# Calculated gap between filled and empty levels and maximum atomic spin moment of point defects in crystals that contain oxygen

Here the gap between filled and empty levels and maximum atomic spin moment of 11 point defects in crystals that contain oxygen are shown. Each value was calculated in the unnamed plane-wave code, with r2SCAN0 as the method. Before these calculations, the crystal structures had been relaxed with PBEsol.

```
crystal    crystal structure                                                                   defect  gap between filled and empty levels (eV)  max. spin moment of an atom (μB)
Al3GaO6                   R3                                               Zn-doped, cell of 40 atoms                                       0.0                               0.1
AlGaCu2O4               C2/m  Al vacancy, +2.4% biaxial strain in the (10-10) plane, cell of 31 atoms                                       0.0                               0.3
ZrHf2TiO8              P-42m                                             Hf vacancy, cell of 47 atoms                                       1.2                               0.6
Li2PNO2               Cmc2_1                                               Si-doped, cell of 36 atoms                                       1.6                               0.4
GaInO3                  C2/m                                                                 12.5% Zn                                       1.7                               0.6
InGaZnO4                 R3m                                               Hg-doped, cell of 28 atoms                                       2.0                               0.3
BaMnO3      cubic perovskite                                         O interstitial, cell of 41 atoms                                       2.4                               2.6
Zr3GeO8                 Cmmm                               Zr vacancy (site 1 of 2), cell of 23 atoms                                       2.6                               1.0
La2Ti2O7              Cmc2_1                                                                  7.14% N                                       3.1                               0.6
LaGaO3                  Imma                                               Ti-doped, cell of 30 atoms                                       4.3                               0.7
SiCO4                     P2                               Si vacancy (site 2 of 2), cell of 35 atoms                                       4.4                               0.7
```

It can be seen that maximum atomic spin moment and gap between filled and empty levels mostly rise together: the crystals with a larger maximum atomic spin moment usually have a larger gap between filled and empty levels. An exception to this tendency is formed by the Hf vacancy in ZrHf2TiO8 and Hg-doped InGaZnO4. The maximum atomic spin moment of the Hf vacancy in ZrHf2TiO8 is larger (0.6 μB against 0.3 μB), yet its gap between filled and empty levels (1.2 eV) is smaller than that of Hg-doped InGaZnO4 (2.0 eV). A further exception is found for the O interstitial in BaMnO3 and Ti-doped LaGaO3. The larger maximum atomic spin moment is held by the O interstitial in BaMnO3 (2.6 μB against 0.7 μB), yet its gap between filled and empty levels is smaller: 2.4 eV compared with 4.3 eV for Ti-doped LaGaO3.